We computed the densities of states near the Fermi level of 15 crystals that contain selenium at the PBE level in CP2K, and the table gathers the values. The crystal structures had been relaxed with PBE+D3(BJ) before these calculations. We include the mean atomic mass for reference. It is obtained from the formula, not computed.

| crystal | structure | mean atomic mass (u) | DOS within 0.2 eV of the Fermi level (states/eV per atom) |
|---|---|---|---|
| NbSeO | P6_3mc | 62.6 | 1.22 |
| TaSeS | P-6m2 | 97.3 | 0.75 |
| ZrReSe4 | P-6m2 | 98.9 | 0.61 |
| NbReSe2S2 | R3m | 83.5 | 0.57 |
| NbPtTe2Se2 | Pm | 116.9 | 0.57 |
| NbPtSe3S | P3m1 | 92.8 | 0.47 |
| TaWSe3S | P3m1 | 105.6 | 0.44 |
| Sn2SeS3 | P3m1 | 68.8 | 0.36 |
| TaBiSe4 | Cm | 117.6 | 0.34 |
| WSnSe2S2 | P-6m2 | 87.4 | 0.29 |
| ZrTiSe4 | P-3m1 | 75.8 | 0.23 |
| HfTiPtSe6 | P3m1 | 99.5 | 0.21 |
| ZrHfTe2Se2 | Pm | 113.8 | 0.20 |
| ZrPtTe2Se2 | Pm | 116.6 | 0.15 |
| PtSnSe2S2 | P-3m1 | 89.3 | 0.12 |

In this table, the mean atomic mass shows no clear dependence on the density of states near the Fermi level. Splitting the table, we find a mean density of states near the Fermi level of 0.71 states/eV per atom for the 4 crystals that contain niobium and of 0.34 states/eV per atom for all others. The density of states near the Fermi level ranges from 0.12 states/eV per atom for PtSnSe2S2 to 1.22 states/eV per atom for NbSeO.